The table below lists the maximum atomic spin moment and gap between filled and empty levels of 8 point defects in crystals that contain sodium, as calculated with LAK in VASP 6.6.1. Before the values were computed, the structures were relaxed with r2SCAN.

| crystal | crystal structure | defect | max. spin moment of an atom (μB) | gap between filled and empty levels (eV) |
|---|---|---|---|---|
| Na3ClO | Pm-3m | Pb-doped, cell of 40 atoms | 0.274 | 0.00 |
| NaReO4 | I4_1/a | Na vacancy, cell of 23 atoms | 0.099 | 0.00 |
| K2NaAlF6 | Fm-3m | K vacancy, cell of 39 atoms | 0.041 | 0.00 |
| RbNaF2 | R-3m | F vacancy, cell of 27 atoms | 0.027 | 0.41 |
| Na2MoO4 | spinel | F-doped, cell of 28 atoms | 0.722 | 1.03 |
| NaHS | P2_1/m | H interstitial, cell of 37 atoms | 0.309 | 0.91 |
| NaCl | rock salt | Cl interstitial, cell of 33 atoms | 0.388 | 1.46 |
| NaIO2F2 | Cmcm | Hg-doped, cell of 24 atoms | 0.474 | 0.84 |

As a rule, though not without exceptions, the gap between filled and empty levels is larger for those crystals whose maximum atomic spin moment is larger. An exception to this is found in Pb-doped Na3ClO and the F vacancy in RbNaF2. The maximum atomic spin moment of Pb-doped Na3ClO is larger (0.274 μB against 0.027 μB), yet its gap between filled and empty levels is smaller, at 0.00 eV compared with 0.41 eV.